**Results for crystals of three elements: density and mean nearest-neighbour distance**

The following table gives the density and mean nearest-neighbour distance of 12 crystals of three elements. Every value in it was calculated with MACE-MPA-0+D3(BJ) in MACE 0.3.16.

```json
[
  {"crystal": "NaNbO3", "structure": "cubic perovskite", "density (g/cm³)": 4.29, "mean nearest-neighbour distance (Å)": 2.1594},
  {"crystal": "YScO3", "structure": "R3c", "density (g/cm³)": 4.67, "mean nearest-neighbour distance (Å)": 2.1054},
  {"crystal": "SbPO4", "structure": "P2_1/m", "density (g/cm³)": 4.26, "mean nearest-neighbour distance (Å)": 1.6285},
  {"crystal": "GaAlSb2", "structure": "P3m1", "density (g/cm³)": 4.90, "mean nearest-neighbour distance (Å)": 2.6540},
  {"crystal": "Mg2Zn3O5", "structure": "C2/m", "density (g/cm³)": 5.55, "mean nearest-neighbour distance (Å)": 2.1096},
  {"crystal": "BiSb3Se6", "structure": "R3m", "density (g/cm³)": 6.52, "mean nearest-neighbour distance (Å)": 2.8494},
  {"crystal": "Al3InN4", "structure": "Pm", "density (g/cm³)": 4.50, "mean nearest-neighbour distance (Å)": 1.9115},
  {"crystal": "SiPbCl6", "structure": "P312", "density (g/cm³)": 3.04, "mean nearest-neighbour distance (Å)": 2.3249},
  {"crystal": "ScGaO3", "structure": "P3m1", "density (g/cm³)": 4.54, "mean nearest-neighbour distance (Å)": 1.9335},
  {"crystal": "K2SeBr6", "structure": "Fm-3m", "density (g/cm³)": 3.65, "mean nearest-neighbour distance (Å)": 2.8413},
  {"crystal": "ZrHfO4", "structure": "I-4m2", "density (g/cm³)": 6.40, "mean nearest-neighbour distance (Å)": 2.0791},
  {"crystal": "Ga2SbAs", "structure": "Pmc2_1", "density (g/cm³)": 5.43, "mean nearest-neighbour distance (Å)": 2.5135}
]
```

Knowing the mean nearest-neighbour distance of a crystal in this table tells us little about its density. I find the largest mean nearest-neighbour distance for BiSb3Se6, at 2.8494 Å, and the smallest for SbPO4, at 1.6285 Å. YScO3 and ZrHfO4 have nearly the same mean nearest-neighbour distance (2.1054 Å and 2.0791 Å), but their density differs clearly: 4.67 g/cm³ against 6.40 g/cm³.